The table below lists the minimum optical phonon frequency and bulk modulus of 14 crystals that contain bromine, all calculated with PBEsol in VASP.

| crystal | min. optical phonon at Γ (cm⁻¹) | bulk modulus (GPa) |
|---|---|---|
| CsNaGeBr6 (F-43m) | −30 | 13.77 |
| RbBrO3 (R3m) | 75 | 20.03 |
| Cs2IBrO6 (Cm) | 52 | 20.65 |
| In3IBr2 (P-6m2) | 37 | 18.46 |
| Rb2IBr (P4/mmm) | 26 | 12.14 |
| Ag3SBr (R3) | 55 | 58.08 |
| RbGe2AsBr2 (P-6m2) | 50 | 36.14 |
| Mg2PBr (P-6m2) | 66 | 46.73 |
| Sr2H2BrCl (P4mm) | 90 | 39.65 |
| Rb2Ca2BrCl5 (Cmmm) | −42 | 25.26 |
| Cs5Br2Cl3 (Cmmm) | 26 | 17.31 |
| Tl2IBr (P4/mmm) | 14 | 19.17 |
| Ca2PBr (P-6m2) | 89 | 36.84 |
| BaSbBr (Fdd2) | 29 | 27.49 |

Minimum optical phonon frequency and bulk modulus broadly move in the same direction in this set: a higher minimum optical phonon frequency tends to come with a higher bulk modulus. For RbBrO3 and RbGe2AsBr2, the minimum optical phonon frequency is 75 cm⁻¹ and 50 cm⁻¹, and the bulk modulus is 20.03 GPa and 36.14 GPa. Here the crystal with the higher minimum optical phonon frequency has the lower bulk modulus, against the tendency. A quick word on the table: negative phonon frequencies are really imaginary frequencies, written with a minus sign by convention. Any such mode means that the structure isn't stable in this form. Bear in mind that some of these crystals exist only on paper, and calculations of this kind cannot tell whether all of them can be made.